We look at 10 films that contain antimony in this table. The ionisation energy and electron affinity were calculated with PBE, using PySCF 2.15.1. The structures used here come from an earlier relaxation with PBEsol.

\begin{tabular}{lrrrr}
\hline
crystal & crystal structure & film & ionisation energy (eV) & electron affinity (eV) \\
\hline
BiSb2(0001) & – & 11 Å, Bi at the surface & 4.00 & 3.953 \\
TaGe2Sb(11-20) & R3m & 3.7 Å & 4.79 & 4.286 \\
In3SbP2(010) & Imm2 & 12.9 Å & 4.64 & 4.128 \\
AlIn2Sb2As(11-20) & P3m1 & 6.6 Å & 4.76 & 4.530 \\
GaSb(110) & zinc blende & 8.6 Å & 4.43 & 3.886 \\
AlInSbP(11-20) & R3m & 6.3 Å & 4.92 & 4.813 \\
Ba2AgSb(110) & Heusler & 8.7 Å & 2.81 & 2.759 \\
Al6SbAs2P3(100) & C2 & 12.0 Å & 5.39 & 4.513 \\
Al3SbP2(110) & – & 12 Å, Sb at the surface & 4.44 & 4.417 \\
AlIn2Sb2P(010) & Imm2 & 11.0 Å & 4.44 & 4.149 \\
\hline
\end{tabular}

Crystals with a larger electron affinity tend to have a higher ionisation energy as well. The tendency does not always hold. For Al3SbP2(110) the electron affinity is 4.417 eV, for In3SbP2(010) it is 4.128 eV. The ionisation energy of Al3SbP2(110) is 4.44 eV, which is lower than the 4.64 eV of In3SbP2(010).